Computed lattice parameter a, bulk modulus and density of selected crystals of space group I-4

This table gives lattice parameter a, bulk modulus and density for 11 crystals of space group I-4. None of these values are measured. They come from SevenNet-0+D3(BJ) calculations carried out in SevenNet 0.13.0. The mean atomic mass is included for reference. It is fixed by the formula, not computed.

```
crystal      a (Å)  bulk modulus (GPa)  mean atomic mass (u)  density (g/cm³)
ZrHfSiGeO8    4.82                 228                  41.5            6.785
ZrHfGe2O8     4.89                 221                  45.2            7.145
ZrHfTiGeO8    4.92                 211                  43.2            6.752
SiGeSn2O8     4.80                 192                  38.8            6.281
YNbSi2O8      4.76                 186                  30.5            5.020
ZnAlGaSiAs4   5.65                  67                  61.2            4.569
MgCdGe2As4    5.98                  57                  72.7            4.850
BaCaW2S8      6.37                  40                  66.8            4.344
BSbO4         4.73                  35                  32.8            4.067
In2HgS4       5.67                  32                  79.8            5.197
Li2GePbTe4    6.31                  26                 100.5            5.095
```

The bulk modulus and the density tend to go together in this table: a higher bulk modulus usually comes with a higher density. The trend does not hold for ZnAlGaSiAs4 and In2HgS4. The bulk modulus is 67 GPa for ZnAlGaSiAs4 and 32 GPa for In2HgS4, while the density is 4.569 g/cm³ and 5.197 g/cm³ respectively, so the density of ZnAlGaSiAs4 is lower. BaCaW2S8 and Li2GePbTe4 do not follow the tendency either. Although the bulk modulus of BaCaW2S8 is higher (40 GPa versus 26 GPa), BaCaW2S8 has a density that is lower than that of Li2GePbTe4, 4.344 g/cm³ versus 5.095 g/cm³. The bulk modulus is highest for ZrHfSiGeO8 (228 GPa) and lowest for Li2GePbTe4 (26 GPa).